Calculated with MACE-MPA-0+D3(BJ) in MACE: volume per atom, Debye temperature, longitudinal speed of sound and maximum zone-centre phonon frequency without LO shift for 9 crystals of space group R3.

| crystal | volume per atom (Å³) | elastic Debye temperature (K) | longitudinal speed of sound (km/s) | max. phonon at Γ, no LO shift (cm⁻¹) |
|---|---|---|---|---|
| MgZnSi2O6 | 9.0 | 753 | 8.578 | 770.55 |
| LuAl3O6 | 9.6 | 647 | 7.439 | 736.77 |
| Mg2TiGeO6 | 10.1 | 690 | 8.068 | 700.64 |
| ScGa3O6 | 10.3 | 569 | 7.208 | 655.15 |
| Sc2AlGaO6 | 10.4 | 682 | 8.306 | 671.34 |
| ScAlIn2O6 | 11.5 | 561 | 7.063 | 634.50 |
| HfZn2SnO6 | 11.6 | 474 | 5.784 | 720.92 |
| ScGa5N6 | 11.7 | 566 | 6.987 | 658.93 |
| ScGaIn2O6 | 11.9 | 492 | 6.501 | 614.81 |

On the whole, Debye temperature follows longitudinal speed of sound: the higher the longitudinal speed of sound, the higher the Debye temperature, with exceptions. Compare Sc2AlGaO6 and Mg2TiGeO6. Sc2AlGaO6 has a higher longitudinal speed of sound (8.306 km/s vs 8.068 km/s), but its Debye temperature is lower: 682 K vs 690 K. MgZnSi2O6 has the highest longitudinal speed of sound at 8.578 km/s. HfZn2SnO6 has the lowest longitudinal speed of sound at 5.784 km/s.